Crystals of space group Fm-3m and their calculated Fermi velocity and minimum optical phonon frequency

Calculations with PBEsol in GPAW 26.7.0 yielded the Fermi velocity and minimum optical phonon frequency of 9 crystals of space group Fm-3m, which are listed below.

| crystal | mean Fermi velocity (×10⁵ m/s) | min. optical phonon at Γ (cm⁻¹) |
|---|---|---|
| Na3Cd | 8.29 | 75.3 |
| Hg3Bi | 8.17 | 51.1 |
| Na3Au | 8.09 | 70.5 |
| Na3In | 6.34 | 86.3 |
| V3W | 4.38 | 206.6 |
| V3Mo | 4.20 | 233.8 |
| V3Cr | 4.01 | 252.3 |
| V3Fe | 3.88 | 268.9 |
| Cr3Si | 2.94 | 191.1 |

The highest Fermi velocity in the table is that of Na3Cd, at 8.29 ×10⁵ m/s, whereas Cr3Si, at 2.94 ×10⁵ m/s, has the lowest. The minimum optical phonon frequency tends to be lower where the Fermi velocity is higher, although the trend is not strict. One departure from the trend involves V3Mo and Cr3Si: V3Mo has the higher Fermi velocity of the two (4.20 ×10⁵ m/s versus 2.94 ×10⁵ m/s) but the higher minimum optical phonon frequency (233.8 cm⁻¹ versus 191.1 cm⁻¹). For the 3 crystals that contain sodium, the mean Fermi velocity amounts to 7.57 ×10⁵ m/s. The remaining crystals average 4.60 ×10⁵ m/s. Descending the group, the Fermi velocity grows steadily (V3Cr 4.01 ×10⁵ m/s, V3Mo 4.20 ×10⁵ m/s, V3W 4.38 ×10⁵ m/s).